## Films that contain selenium: electron affinity, ionisation energy and band gap

This data set lists the electron affinity, ionisation energy and band gap of 7 films that contain selenium. All values were calculated with PBE in SIESTA. Structures were taken as relaxed with LDA prior to the calculations reported here.

```
crystal            crystal structure   film  electron affinity (eV)  ionisation energy (eV)  band gap (eV)
ZnCdSe2(11-20)                  P3m1  8.1 Å                     3.7                     5.9            2.1
ZnHgTeSe(11-20)                  R3m  8.5 Å                     3.6                     5.1            1.5
Pt2TeSeS2(010)                    Cm  3.8 Å                     4.3                     4.8            0.5
Sb4Te5Se(110)                   C2/m  7.1 Å                     4.1                     4.6            0.5
SnPb4Se5(100)                 I4/mmm  4.3 Å                     3.2                     4.5            1.4
Ge2SnTe2Se(11-20)               P3m1  4.1 Å                     3.7                     4.4            0.7
NaNbSeS(11-20)                 P-6m2  8.5 Å                     3.3                     3.4            0.2
```

On the whole, ionisation energy and band gap rise together: where the ionisation energy is higher, the band gap tends to be larger as well. One counter-example is Pt2TeSeS2(010), whose ionisation energy of 4.8 eV is higher than the 4.5 eV of SnPb4Se5(100). Even so, its band gap is smaller, at 0.5 eV compared with 1.4 eV.